Crystals that contain copper: net spin moments per atom

For 12 crystals that contain copper, the net spin moments per atom were calculated with PBEsol in the unnamed plane-wave code and collected in the table below. Mean atomic masses were taken from the composition given by each formula and were not part of the calculated results.

```
crystal,structure,net moment per atom (μB),mean atomic mass (u)
Fe2Co3Cu3,P4mm,1.2,59.89
LaGdCuO4,I4mm,1.0,60.53
TiCo2Cu,P3m1,0.7,57.32
Ba2MnCu2Se2O2,I4/mmm,0.5,71.85
MnCu3O4,Fmmm,0.4,38.70
CoNi3Cu4,R3m,0.3,61.15
Cu5SbAsO10,P1,0.2,39.67
Cu4O3,I4_1/amd,0.1,43.17
SrCu3O4,Cmmm,0.0,42.78
Mg3Zn2CuO6,P3m1,0.0,30.27
Na2Cu2MoO6,C2/m,0.0,33.18
Na2Cu2WO6,C2/m,0.0,41.17
```

A larger net spin moment per atom mostly went together with a higher mean atomic mass. An exception was Fe2Co3Cu3: its net spin moment per atom of 1.2 μB was larger than the 0.5 μB of Ba2MnCu2Se2O2, yet its mean atomic mass, 59.89 u, was lower than that of Ba2MnCu2Se2O2, 71.85 u. Another exception was found for TiCo2Cu and CoNi3Cu4. Although TiCo2Cu had the larger net spin moment per atom, at 0.7 μB compared with 0.3 μB for CoNi3Cu4, its mean atomic mass (57.32 u) was lower than that of CoNi3Cu4 (61.15 u). A mean net spin moment per atom of 0.7 μB was found for the 3 crystals that contain cobalt, compared with 0.2 μB for the remainder.